# How point defects in crystals that contain carbon differ in distance to the site's neighbours and change in volume per atom

Calculations with PBEsol in CP2K give the distance to the site's neighbours and change in volume per atom of 15 point defects in crystals that contain carbon, collected in the table below.

| crystal | crystal structure | defect | mean distance to neighbours (Å) | change in volume (%) |
|---|---|---|---|---|
| Ti2SnC | P6_3/mmc | Sb-doped, +1.6% biaxial strain in the (0001) plane, cell of 32 atoms | 3.0697 | -0.32 |
| Zr3C2 | R3m | 25% Si | 2.8571 | 7.19 |
| SiGePbC | P3m1 | 12.5% As, −2.4% biaxial strain in the (0001) plane | 2.4586 | 0.87 |
| Sc4C3 | I-43d | Y-doped, cell of 56 atoms | 2.3697 | 1.05 |
| Ti4C3 | C2/m | 6.25% Pb, +3% biaxial strain in the (10-10) plane | 2.3248 | 2.76 |
| ZnSnTeC | I2_12_12_1 | 25% Sb, −1% biaxial strain in the (001) plane | 2.2583 | 0.93 |
| Si4GeC3 | P-4m2 | P-doped, cell of 32 atoms | 2.2250 | 3.59 |
| Nb2AsC | P6_3/mmc | 12.5% N | 2.2083 | -0.18 |
| Nb5C2N3 | P-6m2 | 20% Ti | 2.1921 | -1.60 |
| GeSn4C3 | P-43m | 6.25% Ga | 2.1859 | -1.66 |
| TiSiC2 | P6_3mc | 12.5% Sb | 2.1321 | 3.12 |
| SnC | P6_3mc | 16.7% Ga | 2.1124 | -3.66 |
| Si5SnC6 | P3m1 | 20% Ga | 2.0266 | 3.01 |
| Si7GeC8 | P3m1 | 14.3% Ga | 2.0019 | 2.33 |
| Si5GeC4 | Cm | P-doped, cell of 30 atoms | 1.8395 | -0.58 |

Looking at distance to the site's neighbours alone, Sb-doped Ti2SnC leads with 3.0697 Å, and P-doped Si5GeC4 trails with 1.8395 Å. Knowing the change in volume per atom of a crystal here says little about its distance to the site's neighbours. For distance to the site's neighbours, the 6 crystals that contain silicon average 2.1139 Å, against 2.3976 Å for the others.